Maximum atomic spin moment and lattice parameter c of crystals of space group P2/m that contain tellurium

For 7 crystals of space group P2/m that contain tellurium I have computed the maximum atomic spin moment and lattice parameter c with LDA, using SIESTA 5.4.2. The results are collected in the table below.

| crystal | max. spin moment of an atom (μB) | c (Å) |
|---|---|---|
| VCrTe4 | 2.547 | 6.4188 |
| VPtTe4 | 1.734 | 6.7221 |
| TiPtTe4 | 0.000 | 6.5709 |
| MnPdTe2Se2 | 2.502 | 6.6672 |
| FePdTe2Se2 | 1.073 | 6.6921 |
| NbCrTe4 | 2.430 | 6.4574 |
| MnCr3Te4 | 3.479 | 6.9464 |

The largest maximum atomic spin moment in the table belongs to MnCr3Te4 and the smallest to TiPtTe4. Between maximum atomic spin moment and lattice parameter c the table shows no evident connection. Averaged over the 3 crystals that contain chromium, the maximum atomic spin moment is 2.819 μB. For the remaining crystals the mean is 1.327 μB.